## Calculated density and volume per atom for crystals that contain sulfur

For this exercise we calculated the density and volume per atom of 17 crystals that contain sulfur with PET-OMat-S, using UPET 0.3.1, and collected the results in the table. No calculation is behind the mean atomic mass. The formula of each crystal determines it.

\begin{tabular}{lrrr}
\hline
crystal & density (g/cm³) & volume per atom (Å³) & mean atomic mass (u) \\
\hline
Pb4Te2SeS (Pmm2) & 7.7 & 32.072 & 149.38 \\
Lu4Se3S (Pm-3m) & 9.3 & 21.634 & 121.11 \\
AgBiS2 (I4\_1/amd) & 6.9 & 22.780 & 95.24 \\
Zn2CdSe2S (P3m1) & 4.9 & 24.447 & 72.20 \\
AlAuS2 (P3m1) & 6.4 & 18.542 & 72.02 \\
Ga2InAgS4 (I4/m) & 4.4 & 22.981 & 61.30 \\
Zn5CdS6 (Cm) & 4.1 & 21.134 & 52.64 \\
Be2Cd3S5 (R3m) & 4.0 & 21.178 & 51.56 \\
CuS (P6\_3mc) & 4.5 & 17.624 & 47.80 \\
Zn2BeSeS2 (P3m1) & 4.0 & 19.359 & 47.14 \\
NbVS4 (Cmmm) & 3.9 & 19.323 & 45.35 \\
K5AgS3 (P-62m) & 2.2 & 33.857 & 44.39 \\
Cu3PS4 (P-43m) & 4.1 & 17.512 & 43.73 \\
Mg2SeS (R3m) & 2.7 & 24.982 & 39.91 \\
CaTi4S8 (R-3m) & 2.9 & 21.301 & 37.54 \\
NaCr2S4 (P2/m) & 3.0 & 20.045 & 36.46 \\
Fe3SO6 (R3) & 3.9 & 12.575 & 29.56 \\
\hline
\end{tabular}

The density is highest for Lu4Se3S, at 9.3 g/cm³, and lowest for K5AgS3, at 2.2 g/cm³. Compare the density with the mean atomic mass: where one is higher, the other is usually higher too. The tendency does not hold for Fe3SO6 and K5AgS3. The density of Fe3SO6 is higher, 3.9 g/cm³ against 2.2 g/cm³, but its mean atomic mass, 29.56 u, is lower than that of K5AgS3, 44.39 u. K5AgS3 ends up less dense than Fe3SO6 even with the heavier atoms. The volume per atom settles it: 33.857 Å³ for K5AgS3 against 12.575 Å³ for Fe3SO6. Since density is just mean atomic mass divided by volume per atom, that difference in volume is the whole reason. These results do not establish that each crystal can be made. Some of the structures here exist only on paper.